Using the unnamed code and PBE, we determined the density and volume per atom of 11 crystals of space group P6/mmm. The table summarizes these results. Unlike the other columns, the mean atomic mass was derived from the formula rather than calculated. The densities reported here were probably slightly too low, since PBE usually yields volumes slightly larger than measured.

```json
[
  {"crystal": "As3Te", "density (g/cm³)": 4.8, "mean atomic mass (u)": 88, "volume per atom (Å³)": 30.59},
  {"crystal": "Ru4Si3", "density (g/cm³)": 8.7, "mean atomic mass (u)": 70, "volume per atom (Å³)": 13.39},
  {"crystal": "Ga2SeS2", "density (g/cm³)": 3.6, "mean atomic mass (u)": 57, "volume per atom (Å³)": 26.35},
  {"crystal": "ZnGe2N", "density (g/cm³)": 5.2, "mean atomic mass (u)": 56, "volume per atom (Å³)": 18.04},
  {"crystal": "Nb2P3", "density (g/cm³)": 4.8, "mean atomic mass (u)": 56, "volume per atom (Å³)": 19.25},
  {"crystal": "ScGa2AsP2", "density (g/cm³)": 2.7, "mean atomic mass (u)": 54, "volume per atom (Å³)": 32.93},
  {"crystal": "Sr2MgAl3", "density (g/cm³)": 2.5, "mean atomic mass (u)": 47, "volume per atom (Å³)": 30.58},
  {"crystal": "GaS2", "density (g/cm³)": 3.8, "mean atomic mass (u)": 45, "volume per atom (Å³)": 19.49},
  {"crystal": "MoSi7", "density (g/cm³)": 4.0, "mean atomic mass (u)": 37, "volume per atom (Å³)": 15.14},
  {"crystal": "MgSi4N", "density (g/cm³)": 1.6, "mean atomic mass (u)": 25, "volume per atom (Å³)": 26.32},
  {"crystal": "B6N", "density (g/cm³)": 2.6, "mean atomic mass (u)": 11, "volume per atom (Å³)": 7.21}
]
```

Crystals with a higher mean atomic mass mostly showed a higher density as well. The tendency did not hold for ScGa2AsP2 compared with MoSi7: with a higher mean atomic mass (54 u against 37 u), ScGa2AsP2 had a lower density, 2.7 g/cm³ against 4.0 g/cm³. The comparison of ScGa2AsP2 and MoSi7 showed that the heavier atoms of ScGa2AsP2 were outweighed by the room they occupied. Its volume per atom was 32.93 Å³, against 15.14 Å³, and since density is mean atomic mass divided by volume per atom, ScGa2AsP2 was the less dense of the two. The calculations placed Ru4Si3 at the top of the range in density, with 8.7 g/cm³, and MgSi4N at the bottom, with 1.6 g/cm³.